# Calculated minimum direct gap, ionisation energy and electron affinity for films with (001) faces

Below are the minimum direct gap, ionisation energy and electron affinity of 10 films with (001) faces, all computed with HSE06@PBE using GPAW. The geometries used here were relaxed with PBEsol beforehand.

```
crystal      crystal structure    film  minimum direct gap (eV)  ionisation energy (eV)  electron affinity (eV)
BaSe(001)            rock salt   6.6 Å                      3.0                     4.8                     1.8
Ta3N5(001)                Cmcm  10.2 Å                      2.6                     5.4                     3.0
AgAsO2(001)                 C2   6.3 Å                      3.7                     6.1                     2.5
CsI(001)             rock salt  15.3 Å                      4.9                     6.1                     1.3
ZrHfO4(001)               P2/c  10.6 Å                      5.3                     7.1                     1.8
BaCl2(001)                Pnma   9.4 Å                      6.6                     7.8                     1.3
Na2SO4(001)               Fddd   9.3 Å                      6.6                     8.3                     1.8
SnO2(001)               rutile   6.4 Å                      2.4                     8.4                     5.9
GeSnO4(001)             P2_1/c   7.6 Å                      2.6                     8.6                     6.0
CdSnO3(001)               C2/m   7.0 Å                      2.8                     8.8                     6.2
```

Where the electron affinity is larger, the minimum direct gap is usually smaller. Not all crystals follow this. Na2SO4(001) has a larger electron affinity than CsI(001) (1.8 eV against 1.3 eV) but a larger minimum direct gap (6.6 eV against 4.9 eV).

CdSnO3(001) and SnO2(001) are another exception: CdSnO3(001) has the larger electron affinity (6.2 eV against 5.9 eV), but its minimum direct gap is larger (2.8 eV against 2.4 eV). Of the crystals, 3 contain tin. Their mean minimum direct gap is 2.6 eV, against 4.7 eV for the others.